Here we look at 15 point defects in crystals that contain germanium. For each one, the table gives the change in volume per atom and distance to the site's neighbours as calculated with r2SCAN using VASP.

```
crystal	crystal structure	defect	change in volume (%)	mean distance to neighbours (Å)
Si3Ge4Sn	Cm	16.7% B	-5.0	2.164
Si2GeSnO8	Pm	6.25% F	4.1	2.035
In2Ge2O7	C2/m	Cl-doped, cell of 33 atoms	2.9	2.205
Si4GeSn3	P-43m	6.25% Ga	0.3	2.570
Ge	P6_3/mmc	3.12% Ga	0.0	2.432
SiGe3C4	P-43m	Sb-doped, cell of 32 atoms	2.9	2.108
NiRuGe2	Pmn2_1	Pt-doped, cell of 32 atoms	1.1	2.520
Si9Ge	R3m	In-doped, cell of 30 atoms	1.8	2.552
Si4GeSn	P3m1	As-doped, cell of 36 atoms	-1.3	2.449
Mo3Ge	Pm-3n	Ga-doped, cell of 32 atoms	0.0	2.763
Ru4Si3Ge	R3	Al-doped, cell of 32 atoms	-0.3	2.722
GeSn2Te2Se	P3m1	Cu-doped, cell of 24 atoms	-2.1	2.407
Si7Ge	Cm	14.3% Mg	7.4	2.662
Si4Ge	Cm	Al-doped, cell of 30 atoms	0.8	2.437
Ba2Ge	Pnma	6.25% Sr	-0.8	3.286
```

Among these crystals, Si7Ge with 14.3% Mg has the largest change in volume per atom (7.4 %). The smallest value, -5.0 %, is found for Si3Ge4Sn with 16.7% B. Comparing distance to the site's neighbours and change in volume per atom in this table, no clear relation between the two appears. Two crystals, Si3Ge4Sn with 16.7% B and Cl-doped In2Ge2O7, have nearly equal distance to the site's neighbours (2.164 Å, 2.205 Å). Their change in volume per atom, on the other hand, is clearly different: -5.0 % compared with 2.9 %.